The calculations covered 9 crystals that contain arsenic. They were done in the unnamed code with HSE06. The table records the density, formation energy and effective hole mass for each.

```
crystal                density (g/cm³)  formation energy (eV/atom)  hole mass (mₑ)
Al6Ag2As3PTe4 (Fmm2)              4.52                       −0.54            0.65
LiGa3As2Se2 (P-4m2)               4.70                       −0.74            0.29
Al5Ga3As4P4 (Cm)                  3.59                       −0.36            0.24
Al5InAs6 (C222)                   4.07                       −0.58            0.24
AlGa3As2P2 (P-1)                  4.22                       −0.34            0.24
MgSiSbAs (P-4)                    3.91                       −0.24            0.22
MgSiSbAs (I2_12_12_1)             3.89                       −0.24            0.21
Al2GaSbAs2 (P3m1)                 4.38                       −0.43            0.21
Ga3CuAs2Se2 (P-4m2)               5.34                       −0.54            0.20
```

Ga3CuAs2Se2 had the highest density in the table, 5.34 g/cm³. Al5Ga3As4P4 had the lowest, 3.59 g/cm³. A higher density generally went with a lower formation energy. This was a tendency, not a strict rule. The tendency failed for MgSiSbAs (P-4) and Al5Ga3As4P4. MgSiSbAs (P-4) had a higher density (3.91 g/cm³ against 3.59 g/cm³). But its formation energy of −0.24 eV/atom was higher than the −0.36 eV/atom of Al5Ga3As4P4.